**Density and lattice parameter a of crystals of space group R3 that contain carbon**

The density and lattice parameter a shown for these 10 crystals of space group R3 that contain carbon are calculated values, obtained with PBEsol in GPAW 26.7.0. One column stands apart: the mean atomic mass follows from the composition, not from the calculations.

| crystal | mean atomic mass (u) | density (g/cm³) | a (Å) |
|---|---|---|---|
| Si6GeC5 | 25.1 | 3.512 | 5.573 |
| Zr3Hf3C2N2 | 86.1 | 10.006 | 5.614 |
| Fe3RuC4 | 39.6 | 7.479 | 5.882 |
| ZrSi5Ge2C4 | 35.4 | 4.206 | 5.906 |
| Si5Ge2SnC4 | 37.7 | 4.364 | 5.938 |
| Si5Ge2PbC4 | 45.1 | 5.106 | 5.995 |
| GeSn6C5 | 70.4 | 6.654 | 6.360 |
| GePb6C5 | 114.7 | 9.498 | 6.648 |
| Ru4Ge3C | 79.3 | 9.851 | 6.968 |
| Si7C | 26.1 | 2.775 | 8.761 |

There is no obvious trend linking mean atomic mass to lattice parameter a among these crystals.